**Computed band gap, mean nearest-neighbour distance and formation energy: crystals that contain caesium**

PBEsol calculations in VASP 6.6.1 give the band gap, mean nearest-neighbour distance and formation energy shown below for 9 crystals that contain caesium.

```
crystal               band gap (eV)  mean nearest-neighbour distance (Å)  formation energy (eV/atom)
Cs4HfSnCl12 (R-3m)             2.96                               2.7142                       -1.84
Cs3HF2 (Immm)                  3.16                               2.9840                       -1.85
CsRbAgBiCl6 (F-43m)            1.58                               2.8645                       -1.36
Cs4NbGaCl12 (R-3m)             0.72                               2.5943                       -1.67
Cs3I2Br (P4/mmm)               3.78                               3.8115                       -1.76
Cs2SnBr3Cl3 (R-3m)             1.70                               2.7799                       -1.50
CsNb2TlO7 (P4/mmm)             0.00                               2.1106                       -2.08
Cs2SeI3Br3 (R3m)               1.06                               2.9491                       -1.03
Cs2CdPbBr3Cl3 (Pmmm)           0.88                               2.9259                       -1.46
```

Where the mean nearest-neighbour distance is larger, the band gap is usually larger too. This does not hold for Cs2SeI3Br3 and Cs4HfSnCl12. Although Cs2SeI3Br3 has the larger mean nearest-neighbour distance (2.9491 Å against 2.7142 Å), its band gap of 1.06 eV is smaller than the 2.96 eV of Cs4HfSnCl12. With almost equal mean nearest-neighbour distances of 2.9840 Å and 2.9491 Å, Cs3HF2 and Cs2SeI3Br3 still differ clearly in band gap: 3.16 eV against 1.06 eV. With 3.78 eV, Cs3I2Br tops the table in band gap. At the bottom is CsNb2TlO7, with 0.00 eV.